## Table of volume per atom and minimum optical phonon frequency for crystals that contain cadmium

Below are volume per atom and minimum optical phonon frequency for 10 crystals that contain cadmium. Every value is a calculated result. The calculations used r2SCAN and were run in the unnamed code.

```
crystal      structure  volume per atom (Å³)  min. optical phonon at Γ (cm⁻¹)
MgCd5S6           P3m1                24.950                               27
HgCdSe2         Pmn2_1                29.197                               17
ZnCdO2             R3m                13.889                               27
HgCdTe2         Pmn2_1                35.376                               18
Li2CdGeSe4       I-42m                24.526                               56
CaCd3O4          Pm-3m                13.177                              102
CdCo6Hg2Si3       Cmmm                12.534                               78
MgCdPb2As4         I-4                29.598                               43
ZnCd3S4          I-42m                23.783                               59
Cd4Te3Se            Pm                33.587                               28
```

The volume per atom and the minimum optical phonon frequency mostly move in opposite directions. Where the volume per atom is larger, the minimum optical phonon frequency is usually lower. Compare MgCdPb2As4 with ZnCdO2. The volume per atom is 29.598 Å³ for MgCdPb2As4 and 13.889 Å³ for ZnCdO2, so it is larger for MgCdPb2As4. The minimum optical phonon frequency is 43 cm⁻¹ for MgCdPb2As4 and 27 cm⁻¹ for ZnCdO2, which is higher for MgCdPb2As4. For CaCd3O4, the minimum optical phonon frequency is 102 cm⁻¹. No other crystal in the table reaches this value. At the other end, HgCdSe2 has the lowest minimum optical phonon frequency, 17 cm⁻¹. Some of the crystals listed exist only on paper. These calculations cannot show whether all of them can be made.